The table lists outward shift of the neighbours and maximum shift of a host atom for 12 point defects in crystals that contain tantalum. I calculated every value with PBE, running VASP.

| crystal | crystal structure | defect | mean outward shift of neighbours (Å) | max. shift of a host atom (Å) |
|---|---|---|---|---|
| LiTaO3 | R-3 | Li vacancy, cell of 39 atoms | 0.090 | 0.20 |
| TaNbCo4 | F-43m | Co vacancy, cell of 23 atoms | -0.064 | 0.07 |
| TaNb3 | Fm-3m | Ta vacancy, cell of 31 atoms | -0.148 | 0.15 |
| HfTa3C4 | Pm-3m | Ta-on-Hf antisite, cell of 32 atoms | -0.020 | 0.02 |
| LuTaO4 | C2/c | O vacancy (4-fold site), cell of 23 atoms | -0.008 | 0.10 |
| LaTaO4 | P2_1/c | O vacancy (site 1 of 4), cell of 23 atoms | 0.077 | 0.15 |
| NaLiTa2O6 | R3 | Na-on-Li antisite, cell of 40 atoms | 0.071 | 0.12 |
| ScTaO4 | Cmmm | O vacancy (next to 2 Sc and 1 Ta), cell of 23 atoms | 0.071 | 0.17 |
| ZrHfTaS6 | – | S vacancy (next to 1 Hf and 2 Zr), sheet, cell of 26 atoms | 0.370 | 0.43 |
| TaNbP2 | Imm2 | Nb vacancy, cell of 35 atoms | -0.028 | 0.07 |
| KTaO3 | P4/mmm | O vacancy (site 1 of 2), −1% biaxial strain in the (001) plane, cell of 29 atoms | 0.048 | 0.09 |
| TiTaNbC3 | P3m1 | Ti-on-Nb antisite, cell of 24 atoms | -0.021 | 0.02 |

In terms of outward shift of the neighbours, the range runs from -0.148 Å for the Ta vacancy in TaNb3 up to 0.370 Å for the S vacancy in ZrHfTaS6. There is a tendency for a larger outward shift of the neighbours to come with a larger maximum shift of a host atom. Compare the Ta-on-Hf antisite in HfTa3C4 with the Ta vacancy in TaNb3. The outward shift of the neighbours of the Ta-on-Hf antisite in HfTa3C4 is larger (-0.020 Å against -0.148 Å), and still its maximum shift of a host atom of 0.02 Å is smaller than that of the Ta vacancy in TaNb3, which is 0.15 Å.